**Crystals that contain platinum: band gaps**

Below you'll find 12 crystals that contain platinum with their band gaps. These are calculated values. The method was HSE06@PBE, run in GPAW. The structures were not relaxed with the method used here. That step was done with PBEsol. Mean atomic mass needs no calculation here. The formula alone gives it.

```json
[
  {"crystal": "YPtSb", "structure": "half-Heusler", "band gap (eV)": 0.75, "mean atomic mass (u)": 135},
  {"crystal": "Cs2PtS2", "structure": "Immm", "band gap (eV)": 2.31, "mean atomic mass (u)": 105},
  {"crystal": "Rb2PtCl4", "structure": "P4/mmm", "band gap (eV)": 3.52, "mean atomic mass (u)": 73},
  {"crystal": "K2PtS2", "structure": "Immm", "band gap (eV)": 2.36, "mean atomic mass (u)": 67},
  {"crystal": "AlAgPt3O8", "structure": "R3m", "band gap (eV)": 2.72, "mean atomic mass (u)": 65},
  {"crystal": "CdPtCl6", "structure": "R-3", "band gap (eV)": 2.68, "mean atomic mass (u)": 65},
  {"crystal": "Sr2PtSeO6", "structure": "C2/m", "band gap (eV)": 3.65, "mean atomic mass (u)": 55},
  {"crystal": "Sr2PtSO6", "structure": "C2/m", "band gap (eV)": 3.83, "mean atomic mass (u)": 50},
  {"crystal": "K2PtF6", "structure": "P-3m1", "band gap (eV)": 4.75, "mean atomic mass (u)": 43},
  {"crystal": "Li2PtH4", "structure": "I4/mmm", "band gap (eV)": 2.70, "mean atomic mass (u)": 30},
  {"crystal": "Na2PtH6", "structure": "Fm-3m", "band gap (eV)": 4.46, "mean atomic mass (u)": 27},
  {"crystal": "Li8PtO6", "structure": "R-3", "band gap (eV)": 3.97, "mean atomic mass (u)": 23}
]
```

The band gap of K2PtF6 is the largest here, 4.75 eV. The band gap of YPtSb is the smallest, 0.75 eV. Crystals with a higher mean atomic mass mostly have a smaller band gap. It is a tendency, not a strict rule. Sr2PtSeO6 is one case that doesn't fit. Its mean atomic mass of 55 u is higher than the 30 u of Li2PtH4. Its band gap of 3.65 eV is larger than the 2.70 eV of Li2PtH4.